For 9 crystals of space group P-4m2, I calculated the volume per atom and maximum atomic spin moment with PBEsol in the unnamed code, and the results are in the table below.

| crystal | volume per atom (Å³) | max. spin moment of an atom (μB) |
|---|---|---|
| MnTlCuN2 | 15.5 | 2.2 |
| Sm2AgAuSb4 | 24.2 | 5.5 |
| FeNi3Pd3Pt | 12.8 | 3.0 |
| MnCdTe2 | 32.1 | 4.4 |
| NaCr3N | 12.6 | 2.1 |
| TiTaO4 | 10.0 | 0.5 |
| Cr3AgN | 11.8 | 1.8 |
| AlRuN2 | 10.8 | 0.3 |
| ZnCoO2 | 11.4 | 2.1 |

- There is a tendency for a larger maximum atomic spin moment to come with a larger volume per atom.
- Sm2AgAuSb4 doesn't follow this. Its maximum atomic spin moment is larger than that of MnCdTe2 (5.5 μB against 4.4 μB), yet its volume per atom, 24.2 Å³, is smaller than the 32.1 Å³ of MnCdTe2.
- Taking the 4 crystals that contain nitrogen, the mean maximum atomic spin moment is 1.6 μB, against 3.1 μB for the rest.
- Of all the crystals here, Sm2AgAuSb4 has the largest maximum atomic spin moment (5.5 μB) and AlRuN2 the smallest (0.3 μB).